Lattice parameter c and density across crystals of space group P6_3/mmc that contain iodine

We now look at 10 crystals of space group P6_3/mmc that contain iodine. Their lattice parameter c and density, as given below, come from PBE calculations carried out in GPAW.

| crystal | c (Å) | density (g/cm³) |
|---|---|---|
| NiHI | 6.44 | 5.683 |
| KMnI3 | 6.89 | 3.971 |
| InI | 7.01 | 3.723 |
| CrHI | 6.97 | 4.242 |
| RbNiI3 | 6.81 | 4.556 |
| TiHI | 7.31 | 3.916 |
| VHI | 7.14 | 4.168 |
| CsMnI3 | 6.96 | 4.465 |
| CsCuI3 | 7.00 | 4.922 |
| MnHI | 7.06 | 3.909 |

For the lattice parameter c, the two extremes are TiHI, at 7.31 Å, and NiHI, at 6.44 Å. Crystals with a larger lattice parameter c mostly have a lower density, although this is a tendency rather than a strict rule. Compare CsCuI3 with KMnI3. Although the lattice parameter c of CsCuI3 (7.00 Å) is larger than that of KMnI3 (6.89 Å), the density of CsCuI3 (4.922 g/cm³) is higher than that of KMnI3 (3.971 g/cm³). Although InI and CsCuI3 share nearly the same lattice parameter c, 7.01 Å and 7.00 Å, they differ clearly in density, which is 3.723 g/cm³ for InI and 4.922 g/cm³ for CsCuI3.